### Calculated volume per atom, density of states near the Fermi level, maximum atomic spin moment and density for crystals that contain iron

Listed here are 7 crystals that contain iron together with their volume per atom, density of states near the Fermi level, maximum atomic spin moment and density. The values come from PW91 calculations run in GPAW.

```
crystal             volume per atom (Å³)  DOS within 0.2 eV of the Fermi level (states/eV per atom)  max. spin moment of an atom (μB)  density (g/cm³)
Fe3Ge (Cu3Au type)                  12.1                                                      0.731                               2.2             8.23
FeCo (CsCl type)                    11.6                                                      0.718                               2.8             8.25
Fe3Sn (Cu3Au type)                  13.8                                                      0.799                               2.3             8.58
FeCo3 (Cu3Au type)                  11.2                                                      1.021                               2.6             8.63
FeNi3 (Cu3Au type)                  11.1                                                      0.760                               2.9             8.66
FePd3 (Cu3Au type)                  14.7                                                      0.836                               3.2            10.57
FeNiPdPt (Pmmm)                     13.7                                                      0.854                               3.1            12.61
```

Of all entries, Fe3Ge shows the smallest maximum atomic spin moment, 2.2 μB, while FePd3 shows the largest, 3.2 μB. As a rule, the density is higher where the maximum atomic spin moment is larger, though the trend is not strict. Compare FeCo with Fe3Sn: the maximum atomic spin moment is 2.8 μB for FeCo and 2.3 μB for Fe3Sn, so FeCo has the larger maximum atomic spin moment. Its density, however, is lower, 8.25 g/cm³ against 8.58 g/cm³.